**Crystals of three elements: volume per atom and density**

For 8 crystals of three elements, the volume per atom and density were calculated with CHGNet 0.3.0 using the chgnet package, and the results are given below. No calculation is needed for the mean atomic mass, which follows from the formula.

```
crystal  structure  volume per atom (Å³)  density (g/cm³)  mean atomic mass (u)
NiPd2B3       Cmcm                  9.93            8.469                 50.66
Ga3InO6         R3                 10.78            6.469                 42.00
ScAl7N8       P3m1                 11.07            3.242                 21.62
GeSnO4     P-42_1m                 11.15            6.336                 42.56
PrRu3C2     P6/mmm                 13.13            9.868                 78.02
TiTaAl8       P2/m                 16.61            4.445                 44.47
GdInPt4      F-43m                 18.83           15.466                175.40
AlInAs2        R3m                 26.29            4.606                 72.91
```

The density is highest for GdInPt4 (15.466 g/cm³) and lowest for ScAl7N8 (3.242 g/cm³). Across the table, the mean atomic mass tends to be higher in crystals whose density is higher. Ga3InO6 departs from this pattern relative to TiTaAl8. Its density is higher, 6.469 g/cm³ against 4.445 g/cm³, while its mean atomic mass is lower, 42.00 u against 44.47 u. Density is mean atomic mass divided by volume per atom. The atoms of TiTaAl8 are heavier on average than those of Ga3InO6, but their volume per atom is larger, 16.61 Å³ against 10.78 Å³. This makes TiTaAl8 the less dense of the two. Averaged over the 3 crystals that contain aluminium, the density is 4.098 g/cm³. For the rest it is 9.322 g/cm³.